## Band gap and mean nearest-neighbour distance for a set of sheets that contain indium

The table lists the band gap and mean nearest-neighbour distance of 9 sheets that contain indium, calculated with r2SCAN in VASP.

| crystal | band gap (eV) | mean nearest-neighbour distance (Å) |
|---|---|---|
| In2BrCl | 2.83 | 2.8701 |
| Al2GaIn3Se6 | 2.33 | 2.5003 |
| Ga2InSe2S | 2.25 | 2.4322 |
| Al5InSe4S2 | 2.25 | 2.3992 |
| In2TeS | 1.77 | 2.6365 |
| GaIn3Te3Se | 1.29 | 2.6981 |
| InC12 | 0.00 | 1.5885 |
| VInGeC | 0.00 | 2.3152 |
| V3GaIn2Ge3C3 | 0.00 | 2.2804 |

There is a tendency for the mean nearest-neighbour distance to be larger in crystals whose band gap is larger. The trend is broken by Ga2InSe2S and GaIn3Te3Se. With 2.25 eV, Ga2InSe2S has a larger band gap than GaIn3Te3Se with 1.29 eV, but the mean nearest-neighbour distance of Ga2InSe2S (2.4322 Å) is smaller than that of GaIn3Te3Se (2.6981 Å). Of all crystals in the table, In2BrCl has the largest mean nearest-neighbour distance, at 2.8701 Å. InC12 has the smallest, at 1.5885 Å.